Below are calculated electron affinity and minimum direct gap for 7 films that contain aluminium. Method: LAK, program: VASP. Before these calculations, the structures had been relaxed with HSE06.

| crystal | crystal structure | film | electron affinity (eV) | minimum direct gap (eV) |
|---|---|---|---|---|
| Al4GaAsP4(010) | Cm | 5.8 Å | 4.9 | 1.043 |
| AlBN2(11-20) | R3m | 5.7 Å | 2.4 | 3.308 |
| AlCdAsSe(11-20) | R3m | 8.2 Å | 3.6 | 2.276 |
| ZnAlAsSe(11-20) | R3m | 8.0 Å | 3.5 | 2.687 |
| SrAlGaS4(100) | P4/nbm | 11.0 Å | 3.2 | 3.612 |
| ZnAlSbTe(11-20) | R3m | 4.3 Å | 3.3 | 2.336 |
| Al2BAs3(010) | Imm2 | 22.8 Å | 3.8 | 1.396 |

There is a rough inverse trend. A larger electron affinity usually comes with a smaller minimum direct gap. Compare ZnAlAsSe(11-20) and ZnAlSbTe(11-20): ZnAlAsSe(11-20) has an electron affinity of 3.5 eV and ZnAlSbTe(11-20) one of 3.3 eV, so ZnAlAsSe(11-20) has the larger electron affinity. Its minimum direct gap is larger, though: 2.687 eV for ZnAlAsSe(11-20), 2.336 eV for ZnAlSbTe(11-20). Al4GaAsP4(010) has the largest electron affinity in the table at 4.9 eV, and AlBN2(11-20) the smallest at 2.4 eV.